## Crystals that contain copper: calculated formation energy, product of resistivity and mean free path, density and Drude plasma energy

Below are 11 crystals that contain copper with their formation energy, product of resistivity and mean free path, density and Drude plasma energy, as calculated using the unnamed plane-wave code with r2SCAN.

```
crystal    structure  formation energy (eV/atom)  resistivity × mean free path (×10⁻¹⁶ Ω m²)  density (g/cm³)  Drude plasma energy (eV)
CuPtIrRu        P3m1                        0.06                                       6.221             16.5                       6.3
Ta3Cu2        I4/mmm                        0.04                                      11.718             14.3                       4.6
CuAgIrRu        P4mm                        0.16                                      10.271             13.6                       5.0
Cu3Au     Cu3Au type                       −0.04                                       9.122             12.4                       7.6
ZrTaCu2        P-6m2                        0.28                                      15.506             10.3                       4.2
InCuPd2        P-6m2                       −0.16                                      11.420             10.2                       5.7
InCu5            R32                        0.03                                       8.667              9.2                       8.0
Ni3CuSn2      P6/mmm                        0.02                                      15.674              8.3                       4.6
Cu2AgSn        P-6m2                        0.21                                       7.975              8.3                       8.2
GaCu            P3m1                        0.09                                       7.787              7.9                       8.8
Ti2CuMo       P4/mmm                       −0.14                                       8.420              7.0                       4.8
```

Drude plasma energy and product of resistivity and mean free path tend to move in opposite directions here, with some exceptions. Against the tendency, Cu3Au shows a higher Drude plasma energy than Ti2CuMo (7.6 eV vs. 4.8 eV), while its product of resistivity and mean free path is larger (9.122 ×10⁻¹⁶ Ω m² vs. 8.420 ×10⁻¹⁶ Ω m²). Of all entries, Ni3CuSn2 has the largest product of resistivity and mean free path at 15.674 ×10⁻¹⁶ Ω m², while CuPtIrRu has the smallest at 6.221 ×10⁻¹⁶ Ω m².